## Crystals of space group P3m1: band gaps

Listed below are 8 crystals of space group P3m1 with their band gaps, as obtained from HSE06 calculations in the unnamed code. These calculations were performed on structures that had already been relaxed at the PBEsol level. The column for the mean atomic mass is derived from the chemical formula of each crystal.

```json
[
  {"crystal": "LiPSO", "mean atomic mass (u)": 21.49, "band gap (eV)": 2.1},
  {"crystal": "TiSi3C4", "mean atomic mass (u)": 22.52, "band gap (eV)": 1.8},
  {"crystal": "HfSi3C4", "mean atomic mass (u)": 38.85, "band gap (eV)": 1.6},
  {"crystal": "ZrSi3C4", "mean atomic mass (u)": 27.94, "band gap (eV)": 1.1},
  {"crystal": "Zr3WMo2N6", "mean atomic mass (u)": 61.12, "band gap (eV)": 0.0},
  {"crystal": "VW3N4", "mean atomic mass (u)": 82.31, "band gap (eV)": 0.0},
  {"crystal": "Ga3SbN4", "mean atomic mass (u)": 48.37, "band gap (eV)": 0.0},
  {"crystal": "CdCu2HgS4", "mean atomic mass (u)": 71.04, "band gap (eV)": 0.0}
]
```

For the series TiSi3C4 1.8 eV, ZrSi3C4 1.1 eV, HfSi3C4 1.6 eV, where only one element changes down its group, the band gap is not found to vary monotonically. A tendency is seen for the band gap to be smaller where the mean atomic mass is higher.

One deviation is found for HfSi3C4 and ZrSi3C4. The mean atomic mass is 38.85 u for HfSi3C4 and 27.94 u for ZrSi3C4, while the band gap is 1.6 eV and 1.1 eV, so the band gap of HfSi3C4 is larger despite its higher mean atomic mass. The average band gap differs between the 3 crystals that contain nitrogen (0.0 eV) and the rest of the table (1.3 eV).